# Minimum direct gap and formation energy of crystals that contain magnesium

Below are the minimum direct gap and formation energy of 16 crystals that contain magnesium. The calculations used LDA as implemented in SIESTA. No calculation is needed for the mean atomic mass, since the formula determines it.

| crystal | mean atomic mass (u) | minimum direct gap (eV) | formation energy (eV/atom) |
|---|---|---|---|
| NaMgF3 (Pnma) | 20.9 | 7.061 | -3.677 |
| MgO (zinc blende) | 20.2 | 3.579 | -2.933 |
| Mg5ZnO6 (P-6m2) | 23.6 | 3.042 | -2.913 |
| MgSi2O4 (Imma) | 20.6 | 1.934 | -2.616 |
| MgGe2O4 (Imma) | 33.4 | 2.186 | -2.060 |
| MgZn2CdO4 (P3m1) | 41.4 | 0.309 | -1.909 |
| Mg6SeS5 (P-62m) | 32.1 | 3.025 | -1.623 |
| KMg2GaS4 (I-42m) | 35.7 | 2.403 | -1.326 |
| Mg2TeS (I-42d) | 52.1 | 2.523 | -1.197 |
| Mg2GaAgS4 (I-42m) | 44.3 | 2.142 | -1.074 |
| MgZnSe2 (R-3m) | 61.9 | 0.738 | -0.859 |
| Mg2PBr (R3m) | 39.9 | 0.329 | -0.845 |
| MgZn3HgS5 (R3m) | 58.1 | 1.067 | -0.824 |
| Mg3AsP (Pmm2) | 35.8 | 1.188 | -0.561 |
| MgCdHg3Te5 (Imm2) | 137.6 | 0.174 | -0.279 |
| Mg2C3 (C2/m) | 16.9 | 2.257 | 0.273 |

Of all entries, NaMgF3 has the largest minimum direct gap (7.061 eV) and MgCdHg3Te5 the smallest minimum direct gap (0.174 eV). The mean atomic mass and the minimum direct gap tend to move in opposite directions: a higher mean atomic mass usually comes with a smaller minimum direct gap. The tendency does not hold for Mg2TeS and MgSi2O4. Although Mg2TeS has a higher mean atomic mass (52.1 u against 20.6 u), its minimum direct gap of 2.523 eV is larger than the 1.934 eV of MgSi2O4. The mean atomic mass hardly separates NaMgF3 (20.9 u) from MgSi2O4 (20.6 u). Their minimum direct gaps, 7.061 eV and 1.934 eV, are clearly apart.